Results for crystals with the hcp structure: minimum optical phonon frequency, density, mean nearest-neighbour distance and lattice parameter c

The table below lists the minimum optical phonon frequency, density, mean nearest-neighbour distance and lattice parameter c of 19 crystals with the hcp structure. I calculated all values with MACE-MPA-0 in MACE 0.3.16.

```
crystal  min. optical phonon at Γ (cm⁻¹)  density (g/cm³)  mean nearest-neighbour distance (Å)  c (Å)
Yb                                 21.06              7.1                                3.837   6.33
Na                                 55.59              1.0                                3.720   6.09
Cd                                 29.78              8.1                                3.030   5.78
Er                                 61.95              9.1                                3.469   5.60
In                                 18.72              7.0                                3.368   5.58
Nb                                -62.47              8.2                                2.861   5.31
Zr                                 63.62              6.5                                3.196   5.19
Mg                                119.87              1.8                                3.175   5.18
Ta                                -66.13             16.2                                2.892   5.13
Sc                                135.74              3.1                                3.192   5.11
Ag                                 62.43              9.9                                2.940   4.82
Pt                                -27.10             20.4                                2.781   4.74
Pd                                 69.68             11.3                                2.798   4.61
Ir                                 99.85             22.1                                2.727   4.49
Re                                 72.96             20.4                                2.755   4.46
Rh                                125.20             12.2                                2.706   4.41
Os                                158.94             22.2                                2.686   4.33
Cu                                105.08              8.8                                2.570   4.21
Mn                                132.28              8.3                                2.495   4.07
```

In most cases, the crystal with the larger lattice parameter c has the lower minimum optical phonon frequency. I note an exception in Na and Ta: Na has the larger lattice parameter c (6.09 Å, against 5.13 Å for Ta), while its minimum optical phonon frequency of 55.59 cm⁻¹ is higher than the -66.13 cm⁻¹ of Ta. For Zr the lattice parameter c is 5.19 Å, for Ta it is 5.13 Å, nearly the same value. The minimum optical phonon frequency, in contrast, is 63.62 cm⁻¹ for Zr and -66.13 cm⁻¹ for Ta. I find the highest minimum optical phonon frequency for Os (158.94 cm⁻¹) and the lowest for Ta (-66.13 cm⁻¹).

I should point out how to read the minus sign in the phonon table. A negative frequency there marks an imaginary one, which tells us that this form of the structure is not stable.